**Table of surface energy and mean nearest-neighbour distance for films with (10-10) faces that contain carbon**

This table holds the surface energy and mean nearest-neighbour distance that I calculated for 8 films with (10-10) faces that contain carbon. The calculations were done with PET-MAD-S 1.6 in UPET 0.3.1.

| crystal | crystal structure | film | surface energy (J/m²) | mean nearest-neighbour distance (Å) |
|---|---|---|---|---|
| ZrSiC2(10-10) | P6_3mc | 8.5 Å | 1.254 | 1.918 |
| TaVC2(10-10) | R-3m | 5.2 Å | 3.608 | 1.958 |
| Ti3CN2(10-10) | P-3m1 | 10.5 Å | 3.445 | 2.016 |
| TaNbC2(10-10) | R-3m | 5.4 Å | 3.546 | 2.045 |
| Ta2NbC3(10-10) | P-3m1 | 11.0 Å | 3.611 | 2.110 |
| Hf2TiC3(10-10) | P-3m1 | 8.3 Å | 4.061 | 2.121 |
| Nb2CN(10-10) | P-3m1 | 10.4 Å | 2.533 | 2.179 |
| Zr2HfCN2(10-10) | P-3m1 | 11.2 Å | 2.898 | 2.182 |

In this table, knowing the surface energy of a crystal tells me little about its mean nearest-neighbour distance.